# Crystals of the Cu3Au type: lattice parameter a, Young's modulus, elastic constant C11 and density

Below are the lattice parameter a, Young's modulus, elastic constant C11 and density of 14 crystals of the Cu3Au type. They come from PBE calculations in CP2K 2026.2.

| crystal | a (Å) | Young's modulus (GPa) | C11 (GPa) | density (g/cm³) |
|---|---|---|---|---|
| Pt3Pb | 4.149 | 128.4 | 220 | 18.426 |
| ZnPt3 | 3.933 | 195.3 | 276 | 17.757 |
| GaPt3 | 3.943 | 225.5 | 310 | 17.744 |
| InPt3 | 4.053 | 185.4 | 267 | 17.465 |
| AlPt3 | 3.916 | 263.7 | 334 | 16.924 |
| LuPd3 | 4.094 | 153.7 | 187 | 11.963 |
| NbRu3 | 3.909 | 334.3 | 385 | 11.014 |
| TiPd3 | 3.931 | 229.1 | 267 | 10.037 |
| Cd3Pd | 4.266 | 64.9 | 97 | 9.489 |
| Ti3Au | 4.071 | 69.0 | 168 | 8.383 |
| LaIn3 | 4.812 | 68.4 | 83 | 7.203 |
| YIn3 | 4.661 | 63.5 | 84 | 7.116 |
| ScIn3 | 4.546 | 56.2 | 86 | 6.885 |
| TiAl3 | 3.979 | 171.2 | 187 | 3.396 |

A trend links the two properties. When the lattice parameter a is larger, the Young's modulus is usually lower. Compare LaIn3 with ScIn3. The lattice parameter a of LaIn3 is larger, at 4.812 Å against 4.546 Å. But its Young's modulus is higher, at 68.4 GPa against 56.2 GPa.

The highest Young's modulus in the table belongs to NbRu3 (334.3 GPa). The lowest Young's modulus belongs to ScIn3 (56.2 GPa). With similar lattice parameters a of 4.053 Å and 4.071 Å, InPt3 and Ti3Au still differ in Young's modulus, at 185.4 GPa and 69.0 GPa. In the series ScIn3 56.2 GPa, YIn3 63.5 GPa, LaIn3 68.4 GPa, one element moves down its group. The Young's modulus rises at each step.